Calculations with PET-OMat-S in UPET provide the distance to the site's neighbours and change in volume per atom of the 10 point defects in crystals that contain titanium shown in the table below.

```
crystal     crystal structure                      defect  mean distance to neighbours (Å)  change in volume (%)
BaSrZrTiO6              F-43m                     16.7% N                           2.1132                  2.20
Ti2TaNbRu4               R-3m   W-doped, cell of 32 atoms                           2.7268                 -0.42
Ti10Si3Ge3              P-62m  Al-doped, cell of 32 atoms                           2.7784                  0.80
Ti3CrN4                P4/mmm   B-doped, cell of 32 atoms                           2.1463                  1.12
Ti2Pt2SiGe             Pmn2_1  Al-doped, cell of 24 atoms                           2.6444                  0.75
TiO2                   P6_222                     16.7% N                           1.9024                  2.29
Ti3Ni13                 P-6m2                     11.1% V                           2.5089                 -0.41
TiSi2                    Fddd                    6.25% Ga                           2.7090                  1.00
TiNbCo4                 F-43m  Zr-doped, cell of 24 atoms                           2.8453                  1.08
Hf3Ti2N5                 R-3m                    16.7% Sn                           2.1964                  2.14
```

The distance to the site's neighbours is largest for Zr-doped TiNbCo4, at 2.8453 Å, and smallest for TiO2 with 16.7% N, at 1.9024 Å. The distance to the site's neighbours and the change in volume per atom move in opposite directions in most cases, though not in every pair of crystals. Zr-doped TiNbCo4 departs from this trend. Its distance to the site's neighbours is larger than that of Ti3Ni13 with 11.1% V (2.8453 Å against 2.5089 Å), yet its change in volume per atom is larger (1.08 % against -0.41 %). With a distance to the site's neighbours of 2.7268 Å, W-doped Ti2TaNbRu4 closely matches TiSi2 with 6.25% Ga (2.7090 Å), but the change in volume per atom of W-doped Ti2TaNbRu4, -0.42 %, is clearly distinct from the 1.00 % of TiSi2 with 6.25% Ga.